# Maximum atomic spin moment and maximum gap near the Fermi level for a set of point defects in crystals that contain barium

The table below holds the maximum atomic spin moment and maximum gap near the Fermi level for 9 point defects in crystals that contain barium. All values are computed with HSE06 in VASP. All structures come from an earlier relaxation with r2SCAN, and I used them as they were.

```
crystal       crystal structure                                             defect  max. spin moment of an atom (μB)  max. gap near the Fermi level (eV)
Ba2ZrSnO6                P4/mmm                       Ba vacancy, cell of 29 atoms                               0.2                                 4.3
Ba2LaNbO6                  C2/m                                             25% Sn                               0.1                                 4.2
Ba2ZnGe2O7              P-42_1m                       Ba vacancy, cell of 23 atoms                               0.3                                 4.0
BaI2                      P-62m         I vacancy (11-fold site), cell of 26 atoms                               0.0                                 3.4
BaH2                       Pnma                          Y-doped, cell of 24 atoms                               0.0                                 2.9
Ba2BiSbCl2O4               Amm2  Bi-on-Ba antisite (site 2 of 2), cell of 30 atoms                               0.4                                 2.6
BaCu2O2                I4_1/amd                         Co-doped, cell of 30 atoms                               2.0                                 1.8
Ba2TiPbO6                 Fm-3m                          N-doped, cell of 30 atoms                               0.7                                 0.8
BaSi2                      Pnma                         Mn-doped, cell of 24 atoms                               4.2                                 0.5
```

I see a tendency for crystals with a larger maximum atomic spin moment to have a smaller maximum gap near the Fermi level, with some exceptions. Against this tendency, the maximum gap near the Fermi level of the Ba vacancy in Ba2ZrSnO6 (4.3 eV) is larger than that of the I vacancy in BaI2 (3.4 eV), although the Ba vacancy in Ba2ZrSnO6 has a larger maximum atomic spin moment (0.2 μB against 0.0 μB). The maximum gap near the Fermi level ranges from 0.5 eV for Mn-doped BaSi2 up to 4.3 eV for the Ba vacancy in Ba2ZrSnO6.